**Computed outward shift of the neighbours and gap between filled and empty levels of point defects in crystals that contain fluorine**

The table below lists the outward shift of the neighbours and gap between filled and empty levels of 10 point defects in crystals that contain fluorine. All values were calculated with PBEsol in VASP 6.6.1.

```
crystal    crystal structure                                                                       defect  mean outward shift of neighbours (Å)  gap between filled and empty levels (eV)
CsKH2F4                 I422  Cs-on-K antisite, +1.6% biaxial strain in the (001) plane, cell of 32 atoms                                   0.2                                     6.647
KMgF3       cubic perovskite                                                  F vacancy, cell of 34 atoms                                   0.0                                     0.915
MgFeF4                  Cmmm                                                 Mg vacancy, cell of 23 atoms                                   0.2                                     0.164
AgAuF4                I4/mcm                                          Ag-on-Au antisite, cell of 24 atoms                                   0.0                                     0.090
K2NiF4                I4/mmm                                                 Ni vacancy, cell of 27 atoms                                   0.3                                     0.021
LiF                   I4/mmm        Li vacancy, −1.6% biaxial strain in the (001) plane, cell of 31 atoms                                   0.1                                     0.000
AlTlF4                I4/mcm                                                 Tl vacancy, cell of 23 atoms                                   0.3                                     0.000
TlAgGeF6               F-43m                                          Ge-on-Ag antisite, cell of 36 atoms                                  -0.1                                     0.000
Rb2CaZnF6             P4/mmm                                                 Rb vacancy, cell of 29 atoms                                   0.1                                     0.000
CaF2                fluorite                                                 Ca vacancy, cell of 23 atoms                                   0.1                                     0.000
```

Averaged over the 3 crystals that contain potassium, the gap between filled and empty levels was 2.528 eV. For the other crystals it was 0.036 eV. I looked for a link between outward shift of the neighbours and gap between filled and empty levels but found none that was clear in these data.